What follows is a set of 6 films with (110) faces, with the electron affinity, surface energy relative to the bulk and H2 and band gap of each worked out by calculation with PBEsol in VASP.

| crystal | crystal structure | film | electron affinity (eV) | surface energy against bulk and H2 (J/m²) | band gap (eV) |
|---|---|---|---|---|---|
| C(110) | diamond | 7.5 Å, H-capped | 1.011 | -0.8 | 2.2 |
| SiC(110) | zinc blende | 9.3 Å, H-capped | 3.188 | 0.0 | 1.9 |
| SnC(110) | zinc blende | 10.7 Å, H-capped | 2.798 | -0.2 | 1.7 |
| SiGe(110) | zinc blende | 5.9 Å, H-capped | 3.243 | 0.2 | 1.4 |
| Ge(110) | Ia-3 | 4.9 Å, H-capped | 3.452 | 0.3 | 1.4 |
| GeSn(110) | zinc blende | 10.8 Å, H-capped | 3.939 | 0.4 | 0.5 |

The order by surface energy relative to the bulk and H2 and the order by electron affinity match perfectly here.